# Table of mean nearest-neighbour distance and surface energy for films that contain lead

The table lists the mean nearest-neighbour distance and surface energy of 20 films that contain lead, as calculated with PET-MAD-S 1.6 in UPET.

```
crystal,crystal structure,film,mean nearest-neighbour distance (Å),surface energy (J/m²)
CdSnPbTe3(11-20),P3m1,4.4 Å,2.9062,0.14
SnPbSeS(11-20),R3m,8.4 Å,2.7047,0.18
Pb4TeSe2S(110),P4mm,15.4 Å,2.8903,0.19
CsPbBr3(010),Pnma,6.8 Å,2.9979,0.21
SnPb4SeS4(100),I4mm,8.5 Å,2.7352,0.22
PdSn2Pb2(100),P2/c,6.0 Å,2.7977,0.25
Cd4PbSe5(100),Imm2,4.4 Å,2.6029,0.27
BaPb(010),Cmcm,6.5 Å,3.4284,0.28
Pb2SeS(11-20),P3m1,8.4 Å,2.7389,0.31
CdPbSeS(11-20),R3m,4.2 Å,2.5351,0.31
Cd2PbS3(100),Imm2,6.3 Å,2.5604,0.33
Pb4Te2SeS(010),C2/m,11.0 Å,2.9268,0.43
Pb3Te2S(10-10),P-3m1,3.9 Å,2.9151,0.46
SnPb2TeS2(11-20),P3m1,6.5 Å,2.7030,0.46
SiSn2Pb(010),P2_1/m,4.4 Å,2.7594,0.49
Pb2PF(11-20),R-3m,6.2 Å,2.5936,0.62
PtPb(10-10),NiAs type,11.4 Å,2.7802,0.70
Mg5Pb(10-10),P-62m,19.3 Å,3.1545,0.77
GePbC(11-20),P-3m1,7.7 Å,2.0126,0.95
Sc3Pb(100),I4/mmm,4.3 Å,3.0157,1.16
```

Within this table, the surface energy and the mean nearest-neighbour distance appear to be unrelated. The mean nearest-neighbour distance is largest for BaPb(010), at 3.4284 Å, and smallest for GePbC(11-20), at 2.0126 Å.